### A computational survey of density of states near the Fermi level and degree of spin polarisation near the Fermi level in crystals that contain germanium

This table collects PBE+rVV10L results for the density of states near the Fermi level and degree of spin polarisation near the Fermi level of 9 crystals that contain germanium. I performed the calculations with VASP. Before these calculations, I relaxed the crystal structures with a different method, PBEsol. The mean atomic mass is taken from the formula of each crystal and does not come from the computations.

```
crystal,mean atomic mass (u),DOS within 0.2 eV of the Fermi level (states/eV per atom),degree of spin polarisation (%)
FeNi3Ir3Ge (P4mm),110,1.02,1.3
TaFeGe (P-62m),103,0.77,4.3
Ru3Ge (Cu3Au type),94,1.73,5.0
Zn3FeNi3Ge (P4mm),63,0.68,30.2
FeCu2GeS4 (I-42m),48,0.28,38.5
FeCo3Ni3Ge (P4mm),60,0.91,40.0
Mn3Ge (Cu3Au type),59,1.08,58.0
Fe3Ge (Cu3Au type),60,0.71,62.8
CrFeGe (P-62m),60,0.82,65.6
```

At the upper end of the degree of spin polarisation near the Fermi level values lies CrFeGe with 65.6 %. At the lower end lies FeNi3Ir3Ge with 1.3 %. Crystals with a higher degree of spin polarisation near the Fermi level tend to have a lower mean atomic mass. An exception is found for Fe3Ge and FeCu2GeS4: the degree of spin polarisation near the Fermi level of Fe3Ge is higher (62.8 % against 38.5 %), yet its mean atomic mass is higher (60 u against 48 u).